### Results for crystals of space group P6/mmm: elastic constant C44 and Young's modulus

The values in this table come from MACE-MPA-0 calculations in MACE and cover the elastic constant C44 and Young's modulus of 13 crystals of space group P6/mmm.

```
crystal     C44 (GPa)  Young's modulus (GPa)
MnB2           191.71                    414
CaZrNi6Si4      83.99                    202
EuYAl6Ru4       71.83                    134
LaRu3As2        65.08                    191
LaDyRu6B4       60.11                    176
CoNiSn2         58.26                    157
MnIrGe2         52.27                    175
LaGa2           50.58                    117
LaAg3Si2        33.71                     50
YAg3Si2         33.40                     89
BaGe5           28.07                     54
ThNi2           11.97                     32
Cs2Mg3SeN2       1.86                     12
```

- Cs2Mg3SeN2 marks the lower end of the Young's modulus values with 12 GPa, and MnB2 the upper end with 414 GPa.
- Ranking the crystals by elastic constant C44 and by Young's modulus gives broadly similar orders, with a higher elastic constant C44 usually meaning a higher Young's modulus.
- The tendency does not hold between EuYAl6Ru4 and LaDyRu6B4: the elastic constant C44 is 71.83 GPa for EuYAl6Ru4 and 60.11 GPa for LaDyRu6B4, but the Young's modulus is 134 GPa for EuYAl6Ru4 and 176 GPa for LaDyRu6B4, so EuYAl6Ru4 has the lower Young's modulus.

Some of the crystals here exist only on paper, and calculations like these do not tell which of them can be made.